**Crystals of space group Fm-3m: mean nearest-neighbour distance, Poisson's ratio and elastic constant C12**

This entry records calculated mean nearest-neighbour distance, Poisson's ratio and elastic constant C12 for 12 crystals of space group Fm-3m. All values were obtained with SevenNet-0 as implemented in SevenNet.

| crystal | mean nearest-neighbour distance (Å) | Poisson's ratio | C12 (GPa) |
|---|---|---|---|
| BaSrZr2O6 | 2.289 | 0.263 | 83.3 |
| Ba2NaRuO6 | 2.157 | 0.301 | 53.0 |
| Li3P | 2.578 | 0.244 | 33.5 |
| Ca2TiRuO6 | 2.108 | 0.325 | 114.6 |
| RbLi2BiI6 | 3.380 | 0.378 | 11.9 |
| Sr2CuAsO6 | 2.057 | 0.310 | 99.8 |
| Sr2TiMnO6 | 2.096 | 0.241 | 79.4 |
| Ca2TiMnO6 | 2.065 | 0.267 | 91.6 |
| Ba6SnPbO2 | 2.999 | 0.333 | 32.7 |
| SrTi2SnO6 | 2.137 | 0.275 | 108.1 |
| Ca6SnPbO2 | 2.631 | 0.261 | 34.9 |
| BaSrNb2O6 | 2.232 | 0.313 | 102.0 |

The mean nearest-neighbour distance ranges from 2.057 Å for Sr2CuAsO6 to 3.380 Å for RbLi2BiI6. On the whole, the mean nearest-neighbour distance is smaller where the elastic constant C12 is higher, though the tendency is not strict. The tendency does not hold for BaSrNb2O6 and Sr2TiMnO6. Although the elastic constant C12 of BaSrNb2O6 is higher (102.0 GPa, compared with 79.4 GPa), its mean nearest-neighbour distance of 2.232 Å is larger than the 2.096 Å of Sr2TiMnO6.

The calculations say nothing about whether all of these crystals can be made. Some of them have not been made and exist only as proposals.